Below are the density, mean nearest-neighbour distance and formation energy of 8 crystals of space group P-3m1. All values come from rev-vdW-DF2 calculations run in CP2K.

| crystal | density (g/cm³) | mean nearest-neighbour distance (Å) | formation energy (eV/atom) |
|---|---|---|---|
| MoSn3Se8 | 5.9 | 2.72 | -0.26 |
| HfTi3S8 | 4.1 | 2.44 | -1.61 |
| Zr3C2 | 6.4 | 2.28 | -0.84 |
| ZrTa2C3 | 11.6 | 2.25 | -0.88 |
| Cs2PtF6 | 5.6 | 2.24 | -2.25 |
| Rb2PtF6 | 5.4 | 2.19 | -2.24 |
| K2PtF6 | 4.8 | 2.16 | -2.23 |
| Na2PtF6 | 5.1 | 2.10 | -2.07 |

In general, a larger mean nearest-neighbour distance goes with a higher formation energy in this table. Cs2PtF6 is an exception to this: its mean nearest-neighbour distance is larger than that of Na2PtF6 (2.24 Å against 2.10 Å), yet its formation energy is lower (-2.25 eV/atom against -2.07 eV/atom).